The table lists band gap and ionisation energy for 10 films that contain sulfur, calculated at the WC level with Quantum ESPRESSO. Structures were relaxed beforehand with r2SCAN.

```
crystal           crystal structure    film  band gap (eV)  ionisation energy (eV)
Cd2HgTe2S(010)                 Imm2   4.5 Å          1.423                     5.2
CdPb2S3(100)                   Immm   8.0 Å          1.279                     4.7
SnPb4TeS4(11-20)                R3m   4.2 Å          1.349                     4.6
Pb2SeS(100)                  Pmn2_1   8.6 Å          1.110                     4.6
PtS(101)                   P4_2/mmc  12.1 Å          0.417                     5.4
GaInS3(110)                    C2/m  11.0 Å          0.201                     5.5
Cd2HgS3(11-20)                 P3m1   8.3 Å          1.232                     5.8
MgCdS2(11-20)                  P3m1   8.2 Å          2.425                     6.3
CdS(10-10)                NiAs type  13.2 Å          0.521                     5.8
ZnS(10-10)                   P6_3mc  10.9 Å          0.935                     5.1
```

Across the table, the ionisation energy gives little indication of the band gap. A mean ionisation energy of 4.6 eV holds for the 3 crystals that contain lead, compared with 5.6 eV for the others.